Point defects in crystals that contain oxygen: gap between filled and empty levels and distance to the site's neighbours

Below are 10 point defects in crystals that contain oxygen. For each, gap between filled and empty levels and distance to the site's neighbours were calculated with r2SCAN+rVV10, using the unnamed code.

| crystal | crystal structure | defect | gap between filled and empty levels (eV) | mean distance to neighbours (Å) |
|---|---|---|---|---|
| CrO3 | Ama2 | 16.7% N | 0.86 | 1.6183 |
| Y2Si2O7 | C2/m | V-doped, cell of 33 atoms | 0.81 | 1.7784 |
| NiO2 | CdI2 type | Pd-doped, cell of 54 atoms | 1.21 | 1.9679 |
| ScAlBi2O6 | R3 | Ge-doped, cell of 30 atoms | 0.77 | 2.2006 |
| SrSc2O4 | Cmcm | Lu-doped, cell of 42 atoms | 3.23 | 2.2137 |
| MgZn3O4 | P-4m2 | P-doped, cell of 32 atoms | 0.00 | 2.2374 |
| Ca2VO3 | C2/m | Zr-doped, cell of 48 atoms | 0.24 | 2.2689 |
| YAlO3 | Pnma | 8.33% P | 0.00 | 2.2793 |
| Ba2In2O5 | Ima2 | P-doped, cell of 36 atoms | 0.77 | 2.4528 |
| ZrO2 | I4_1/amd | Cl-doped, cell of 30 atoms | 0.00 | 2.5382 |

The distance to the site's neighbours is largest for Cl-doped ZrO2 (2.5382 Å) and smallest for CrO3 with 16.7% N (1.6183 Å). Sorted by gap between filled and empty levels, the crystals show a mostly falling distance to the site's neighbours. A crystal with a larger gap between filled and empty levels usually has a smaller distance to the site's neighbours. Lu-doped SrSc2O4 does not follow this. Its gap between filled and empty levels is larger than that of V-doped Y2Si2O7, 3.23 eV against 0.81 eV. Yet its distance to the site's neighbours is larger: 2.2137 Å against 1.7784 Å. P-doped Ba2In2O5 and P-doped MgZn3O4 likewise do not follow the tendency. For P-doped Ba2In2O5, the gap between filled and empty levels is 0.77 eV. For P-doped MgZn3O4, it is 0.00 eV. The distance to the site's neighbours is 2.4528 Å for P-doped Ba2In2O5 and 2.2374 Å for P-doped MgZn3O4. So P-doped Ba2In2O5 has the larger gap between filled and empty levels, but its distance to the site's neighbours is larger.